# A table of crystals that contain silicon: volume per atom and formation energy

For each of 14 crystals that contain silicon, the table gives the volume per atom and formation energy, computed with PBE using the VASP code.

```
crystal                volume per atom (Å³)  formation energy (eV/atom)
Si21Ge2Sn (Cmm2)                      22.40                        0.13
Si2Ge3Sn (Pmn2_1)                     24.38                        0.06
HfWSi (P3m1)                          17.94                        0.04
Mn2CuSi2 (Pmma)                       12.74                       -0.24
HfPdWSi (Pmmm)                        16.10                       -0.29
TaW2Si5Ge (Cm)                        14.31                       -0.29
Sc3Mn2Cu4Si6 (Immm)                   14.83                       -0.41
CoNiPt2Si8 (R3m)                      14.72                       -0.41
Mn3Rh4Si3 (Cmc2_1)                    13.94                       -0.43
CoPtSi4 (P4/mmm)                      14.47                       -0.46
TbMn2OsSi4 (Cmcm)                     14.39                       -0.49
Ti2Cr2Ni4Si7 (I4/mmm)                 12.45                       -0.49
SrSiN2 (P4/nmm)                       12.93                       -0.85
ZrHf2SiO8 (I-4m2)                     12.25                       -3.18
```

The volume per atom spans the range from 12.25 Å³ for ZrHf2SiO8 to 24.38 Å³ for Si2Ge3Sn. As a loose trend, the formation energy is higher in those crystals whose volume per atom is larger. The trend is not without exceptions. The volume per atom of CoPtSi4 is larger than that of Mn2CuSi2, 14.47 Å³ compared with 12.74 Å³, but the formation energy of CoPtSi4 is lower: -0.46 eV/atom against -0.24 eV/atom. Averaged over the 3 crystals that contain germanium, the volume per atom is 20.36 Å³. For the others, it is 14.25 Å³. The volume per atom of Ti2Cr2Ni4Si7 (12.45 Å³) is close to that of ZrHf2SiO8 (12.25 Å³), but the formation energy is not: -0.49 eV/atom for Ti2Cr2Ni4Si7, -3.18 eV/atom for ZrHf2SiO8.